**Films with (110) faces: density of states near the Fermi level and work function**

Here are 17 films with (110) faces, each with its density of states near the Fermi level and work function. None of these numbers is measured. They come from LDA calculations that I ran in VASP 6.6.1. The structures themselves come from an earlier relaxation with r2SCAN.

| crystal | crystal structure | film | DOS within 0.2 eV of the Fermi level (states/eV per atom) | work function (eV) |
|---|---|---|---|---|
| PdPt2(110) | I4/mmm | 9.8 Å | 1.862 | 5.83 |
| Ru(110) | fcc | 16.0 Å | 1.172 | 4.71 |
| VWGe4(110) | C2/m | 12.2 Å | 0.582 | 5.05 |
| Zr3Si(110) | P4_2/n | 7.7 Å | 1.105 | 3.67 |
| LiMgPdSn(110) | F-43m | 9.1 Å | 0.335 | 3.77 |
| TiTaC2(110) | P4/mmm | 6.6 Å | 0.276 | 4.05 |
| Cr2In(110) | I4/mmm | 8.5 Å | 0.753 | 4.87 |
| TaAlCo2(110) | Heusler | 8.3 Å | 0.922 | 4.88 |
| NbMo(110) | CsCl type | 11.3 Å | 0.853 | 4.72 |
| CoNiSiGe(110) | Pmm2 | 8.9 Å | 0.615 | 5.03 |
| TaNb2CN2(110) | I4mm | 8.8 Å | 0.410 | 3.79 |
| MnPt(110) | P4/mmm | 10.1 Å | 0.704 | 5.06 |
| TiSi(110) | Pnma | 9.5 Å | 0.610 | 4.28 |
| Ag8Au(110) | I4/mmm | 18.2 Å | 0.264 | 4.71 |
| ReMoTe2S2(110) | Imm2 | 15.0 Å | 0.343 | 4.84 |
| LiSc2Pt(110) | Heusler | 9.2 Å | 1.031 | 3.89 |
| GaFe(110) | CsCl type | 8.1 Å | 1.059 | 4.78 |

The work function tells me little about the density of states near the Fermi level here. The two do not seem to be related in any clear way. The work function barely separates ReMoTe2S2(110) (4.84 eV) from GaFe(110) (4.78 eV). The density of states near the Fermi level does, at 0.343 states/eV per atom against 1.059 states/eV per atom. On average, the density of states near the Fermi level is 1.199 states/eV per atom for the 3 crystals that contain platinum and 0.664 states/eV per atom for the rest.